### Calculated ionisation energy, electron affinity and band gap for films with (11-20) faces

The table below lists the ionisation energy, electron affinity and band gap of 9 films with (11-20) faces, calculated with HSE06@PBE in GPAW. Before these calculations, all structures had already been relaxed with r2SCAN.

| crystal | crystal structure | film | ionisation energy (eV) | electron affinity (eV) | band gap (eV) |
|---|---|---|---|---|---|
| Cs2PtC2(11-20) | P-3m1 | 5.8 Å | 1.84 | 0.6 | 1.230 |
| CsLuS2(11-20) | R-3m | 5.9 Å | 4.51 | 1.7 | 2.825 |
| SiGe(11-20) | wurtzite | 7.9 Å, H-capped | 5.10 | 2.8 | 2.325 |
| AlGa2Sb3(11-20) | P3m1 | 4.4 Å | 5.24 | 3.5 | 1.704 |
| MgZnO2(11-20) | P3m1 | 8.2 Å | 7.15 | 3.3 | 3.898 |
| GaInS3(11-20) | R3c | 9.5 Å | 7.17 | 5.2 | 2.008 |
| KClO3(11-20) | R3m | 17.1 Å | 7.41 | 0.8 | 6.647 |
| AlInO3(11-20) | R3m | 8.1 Å | 7.70 | 4.6 | 3.150 |
| CaClF(11-20) | P6_3/mmc | 3.9 Å | 9.20 | 1.8 | 7.424 |

Crystals with a larger band gap mostly had a higher ionisation energy as well, though not in every case. CsLuS2(11-20) and AlGa2Sb3(11-20) went against the tendency. The band gap was larger for CsLuS2(11-20) (2.825 eV) than for AlGa2Sb3(11-20) (1.704 eV), while the ionisation energy of CsLuS2(11-20) (4.51 eV) was lower than that of AlGa2Sb3(11-20) (5.24 eV). At the top of the range for band gap was CaClF(11-20) with 7.424 eV. At the bottom was Cs2PtC2(11-20) with 1.230 eV.